We start from a table of 12 films with (11-20) faces. The columns give the ionisation energy and minimum direct gap, which were obtained from PBE calculations run in the unnamed code.

| crystal | crystal structure | film | ionisation energy (eV) | minimum direct gap (eV) |
|---|---|---|---|---|
| K2PtC2(11-20) | P-3m1 | 7.8 Å | 2.6 | 0.38 |
| Ge3Sn(11-20) | R3m | 12.7 Å, H-capped | 4.4 | 0.21 |
| Si3Ge(11-20) | P3m1 | 15.6 Å, H-capped | 4.4 | 1.21 |
| NaCuCl2(11-20) | P3m1 | 8.1 Å | 4.6 | 2.06 |
| SiGe(11-20) | P3m1 | 8.0 Å, H-capped | 4.6 | 1.21 |
| Si2Sn(11-20) | P3m1 | 8.3 Å, H-capped | 4.7 | 1.23 |
| Si5Ge(11-20) | P3m1 | 3.9 Å, H-capped | 5.1 | 2.13 |
| CdTe(11-20) | wurtzite | 14.0 Å | 5.3 | 1.29 |
| MgZnSe2(11-20) | P3m1 | 8.3 Å | 6.0 | 2.35 |
| CdS(11-20) | wurtzite | 4.2 Å | 6.2 | 2.33 |
| KBrO3(11-20) | R3m | 18.1 Å | 6.4 | 4.12 |
| CsKPtBr3Cl3(11-20) | R3m | 11.2 Å | 6.6 | 1.68 |

There is a clear tendency here: where the ionisation energy is higher, the minimum direct gap is usually larger too. Compare CsKPtBr3Cl3(11-20) and MgZnSe2(11-20). CsKPtBr3Cl3(11-20) has the higher ionisation energy, 6.6 eV against 6.0 eV. But its minimum direct gap, 1.68 eV, is smaller than the 2.35 eV of MgZnSe2(11-20).

Likewise, compare CdTe(11-20) with NaCuCl2(11-20). Although CdTe(11-20) has the higher ionisation energy of the two (5.3 eV against 4.6 eV), its minimum direct gap is smaller (1.29 eV against 2.06 eV). Reading down the minimum direct gap column, KBrO3(11-20) has the largest value at 4.12 eV, and Ge3Sn(11-20) has the smallest at 0.21 eV.